### Crystals that contain sulfur compared by volume per atom, bulk modulus and Young's modulus

Below are 12 crystals that contain sulfur. For each, the table gives volume per atom, bulk modulus and Young's modulus, calculated with PET-OMat-S+D3(BJ) in UPET.

```
crystal,volume per atom (Å³),bulk modulus (GPa),Young's modulus (GPa)
ZnS (zinc blende),19.46,76,87
Zn5Te2SeS2 (Imm2),23.39,60,69
MgZn2HgSe2S2 (P1),23.26,60,55
Mg3HgSeS3 (P3m1),24.03,55,44
Cd4TeSeS2 (I-4),28.22,52,38
Sr4SeS3 (Pm-3m),27.68,51,82
Si2SeS3 (P-3m1),18.95,42,56
Sn2Se3S (Pc),25.03,38,49
ZrHfSeS3 (Cm),22.45,36,61
Bi4TeSe3S2 (Cm),28.36,35,46
Ga8Te4SeS3 (P3m1),26.05,30,44
K8Se3S (Pm-3m),35.80,17,18
```

Of all the crystals here, K8Se3S has the largest volume per atom. Its value is 35.80 Å³. The smallest volume per atom is that of Si2SeS3, 18.95 Å³. There is a tendency here. Crystals with a higher Young's modulus mostly show a smaller volume per atom. Take Sr4SeS3 and MgZn2HgSe2S2. Sr4SeS3 has the higher Young's modulus, 82 GPa against 55 GPa. But its volume per atom is larger, 27.68 Å³ against 23.26 Å³. The 3 crystals that contain zinc have a mean volume per atom of 22.04 Å³. The others average 26.29 Å³. Keep in mind one limit. These calculations cannot tell whether every crystal here can be made. Some of them exist only on paper.